### Crystals that contain bismuth: minimum optical phonon frequency and longitudinal speed of sound

In this exercise we work with 13 crystals that contain bismuth, whose minimum optical phonon frequency and longitudinal speed of sound were computed at the PBE level in the unnamed code.

```
crystal             min. optical phonon at Γ (cm⁻¹)  longitudinal speed of sound (km/s)
Li2NbBiO6 (R-3)                              112.71                               6.077
YScAlBiO6 (R3)                               110.92                               6.141
LuScAlBiO6 (R3)                              108.66                               5.684
Sr2NbBiO6 (Amm2)                              57.72                               3.757
Ga3BiAs2 (I-4m2)                              40.56                               3.842
BaMnBiP (I4/mmm)                              36.55                               3.536
Li6BiAs (P4/mmm)                              25.04                               4.078
GaIn4Bi5 (I-4m2)                              21.87                               2.692
NaLi2Bi3S6 (C2/m)                            −28.92                               3.675
La2Al3BiO9 (P-3m1)                          −115.21                               7.005
LiGe2BiO6 (P4/mmm)                          −226.33                               6.519
CaLaBi2O6 (Fm-3m)                           −266.06                               4.964
KSn2BiO6 (Fm-3m)                            −276.13                               5.985
```

For this set, knowing minimum optical phonon frequency tells us little about longitudinal speed of sound. Of all entries, Li2NbBiO6 shows the highest minimum optical phonon frequency (112.71 cm⁻¹), while KSn2BiO6 shows the lowest (−276.13 cm⁻¹). Negative entries in the table of phonon frequencies should be read as imaginary frequencies. Their presence shows that the structure is not stable in the form given.